### How crystals of space group F-43m compare in density, elastic constant C12 and elastic constant C44

Calculations with PET-OMat-S in UPET supply the density, elastic constant C12 and elastic constant C44 of 10 crystals of space group F-43m, which the following table sets side by side.

| crystal | density (g/cm³) | C12 (GPa) | C44 (GPa) |
|---|---|---|---|
| LaGdAu4 | 13.425 | 79 | 7.1 |
| NiCuRhRu | 10.479 | 240 | 105.5 |
| LiMgAuSn | 7.745 | 60 | 32.7 |
| LiScCo4Se8 | 5.512 | 68 | 10.5 |
| NaYCo4O8 | 5.269 | 152 | 54.8 |
| Cr4CdCoO8 | 5.239 | 127 | 88.6 |
| MnInNiIr | 11.660 | 165 | 81.3 |
| TiMnTlPt | 12.276 | 90 | 47.4 |
| LiAgAuSn | 9.666 | 75 | 40.1 |
| Mg2AlTl | 5.111 | 43 | 14.5 |

No crystal here has an elastic constant C12 above that of NiCuRhRu, 240 GPa, and none falls below that of Mg2AlTl, 43 GPa. Crystals with a higher elastic constant C12 mostly have a higher elastic constant C44 as well. The trend does not hold for LaGdAu4 and LiMgAuSn. The elastic constant C12 of LaGdAu4 (79 GPa) exceeds that of LiMgAuSn (60 GPa), while the elastic constant C44 of LaGdAu4 (7.1 GPa) is lower than the 32.7 GPa of LiMgAuSn. On average, the elastic constant C12 comes to 68 GPa for the 3 crystals that contain lithium and to 128 GPa for the rest.